For 10 films with (11-20) faces, SevenNet calculations at the SevenNet-0 level give the mean nearest-neighbour distance and surface energy shown below.

| crystal | crystal structure | film | mean nearest-neighbour distance (Å) | surface energy (J/m²) |
|---|---|---|---|---|
| Al2O3(11-20) | R-3c | 7.2 Å | 1.8310 | 1.74 |
| ZrHf(11-20) | WC type | 16.1 Å | 3.0433 | 1.67 |
| MnCoGe(11-20) | P6_3/mmc | 8.2 Å | 2.4264 | 1.48 |
| NaLuS2(11-20) | R-3m | 5.8 Å | 2.6525 | 0.93 |
| AgAu(11-20) | R-3m | 7.3 Å | 2.8637 | 0.88 |
| RbSrCO3F(11-20) | P-6m2 | 13.2 Å | 1.8581 | 0.43 |
| AlGaSbAs(11-20) | P3m1 | 6.3 Å | 2.5057 | 0.38 |
| MgCd2S3(11-20) | P3m1 | 4.1 Å | 2.4362 | 0.35 |
| AlGaBSb3(11-20) | P3m1 | 8.3 Å | 2.4444 | 0.24 |
| BaHfO2(11-20) | R3m | 5.5 Å | 2.1289 | 0.04 |

The highest surface energy belongs to Al2O3(11-20) (1.74 J/m²), the lowest to BaHfO2(11-20) (0.04 J/m²). Sorting by mean nearest-neighbour distance leaves the surface energy without a clear pattern.